## Computed density of states near the Fermi level and Fermi velocity in crystals that contain aluminium

For this exercise I calculated the density of states near the Fermi level and Fermi velocity of 6 crystals that contain aluminium with LDA (VWN), running FLEUR, and collected the results in the table below. The crystal structures come from an earlier relaxation with PBEsol. The formula alone fixes the mean atomic mass, so this column does not depend on the calculations.

\begin{tabular}{lrrrr}
\hline
crystal & structure & DOS within 0.2 eV of the Fermi level (states/eV per atom) & mean atomic mass (u) & mean Fermi velocity (×10⁵ m/s) \\
\hline
TiAlCoCu & P4mm & 0.72 & 49.33 & 2.966 \\
AlCoCu2 & P3m1 & 0.75 & 53.25 & 3.237 \\
AlNiCu & P3m1 & 0.52 & 49.74 & 5.015 \\
ZrAlSiC & P4/mmm & 0.53 & 39.58 & 5.601 \\
Li2AlRh & F-43m & 0.33 & 35.94 & 7.790 \\
Al2Pt & antifluorite & 0.39 & 83.01 & 9.961 \\
\hline
\end{tabular}

- In most cases, the crystals whose Fermi velocity is higher are those whose density of states near the Fermi level is lower.
- Not every pair fits. The density of states near the Fermi level of AlCoCu2 is higher than that of TiAlCoCu (0.75 states/eV per atom against 0.72 states/eV per atom), although the Fermi velocity of AlCoCu2 is higher (3.237 ×10⁵ m/s against 2.966 ×10⁵ m/s).
- Among the 3 crystals that contain copper, the density of states near the Fermi level averages 0.66 states/eV per atom. The remaining crystals average 0.42 states/eV per atom.
- The highest density of states near the Fermi level in the table belongs to AlCoCu2 (0.75 states/eV per atom), the lowest to Li2AlRh (0.33 states/eV per atom).